Results for point defects in crystals that contain bismuth, defect formation energy and maximum shift of a host atom

Below, the defect formation energy and maximum shift of a host atom of 12 point defects in crystals that contain bismuth are shown. These values were obtained from PBEsol calculations in the unnamed code.

| crystal | crystal structure | defect | defect formation energy (eV) | max. shift of a host atom (Å) |
|---|---|---|---|---|
| La2BiTe | I4_1/amd | Bi-on-Te antisite, cell of 32 atoms | 1.073 | 0.01 |
| BaSrBiCl | P4/mmm | Bi vacancy, cell of 31 atoms | 2.378 | 0.05 |
| GeBi2Te4 | – | Bi-on-Te antisite (next to 3 Ge), sheet, cell of 28 atoms | 0.943 | 0.05 |
| Ag4SnBi | F-43m | Ag vacancy, cell of 23 atoms | 0.657 | 0.12 |
| La3Pt3Bi4 | I-43d | Pt-on-Bi antisite, cell of 40 atoms | 1.075 | 0.17 |
| GeBi2O5 | Cmc2_1 | O vacancy (1-fold site), cell of 31 atoms | 2.884 | 0.24 |
| BaAgBi | P6_3/mmc | H interstitial, cell of 25 atoms | 0.366 | 0.31 |
| IrBiO4 | C2/c | Ir-on-Bi antisite, cell of 36 atoms | 3.132 | 0.32 |
| NaTi2BiO6 | R3 | Bi-on-Ti antisite (6-fold site), cell of 40 atoms | 7.637 | 0.37 |
| NbIr2BiS8 | – | S vacancy (site 5 of 8), sheet, cell of 35 atoms | 0.924 | 0.39 |
| AlGaBi2 | P3m1 | Al vacancy, cell of 35 atoms | 0.860 | 0.45 |
| CdBiBrO2 | P2_1/m | Cd interstitial, cell of 31 atoms | 1.919 | 0.62 |

The maximum shift of a host atom and the defect formation energy are not related in any clear way here. The defects are neutral. Their energies are given for atoms exchanged with the pure elements.